Band gap and formation energy for a set of crystals of space group Imm2 that contain selenium

The band gap and formation energy were calculated for 15 crystals of space group Imm2 that contain selenium. The method is PBEsol. The program is Quantum ESPRESSO. PBEsol usually gives band gaps smaller than those measured.

| crystal | band gap (eV) | formation energy (eV/atom) |
|---|---|---|
| Zr8Te3SeN8 | 0.0 | -1.611 |
| Mg7Se6S | 2.5 | -1.238 |
| Zn7SeS6 | 1.8 | -0.798 |
| Zn2BeSe2S | 2.0 | -0.746 |
| Zn7Se6S | 1.3 | -0.684 |
| Zn4CdSe4S | 1.1 | -0.663 |
| Zn5TeSe3S | 1.0 | -0.616 |
| Cd3Se2S | 0.6 | -0.577 |
| Zn2HgSeS2 | 0.5 | -0.563 |
| NbV2WSe8 | 0.0 | -0.485 |
| Sn2Pb3Te3Se2 | 0.0 | -0.390 |
| CdHg2Se3 | 0.0 | -0.310 |
| Cu2GeSe2S | 0.0 | -0.257 |
| Cd2Hg3Te3Se2 | 0.0 | -0.257 |
| Hg5TeSe4 | 0.0 | -0.174 |

The 9 crystals that contain sulfur have a mean band gap of 1.2 eV. The others have a mean of 0.0 eV. The formation energy and the band gap tend to move in opposite directions. A higher formation energy mostly goes with a smaller band gap. The tendency does not hold for Zn5TeSe3S and Zr8Te3SeN8. The formation energy of Zn5TeSe3S is higher (-0.616 eV/atom, against -1.611 eV/atom for Zr8Te3SeN8). Its band gap is larger (1.0 eV, against 0.0 eV).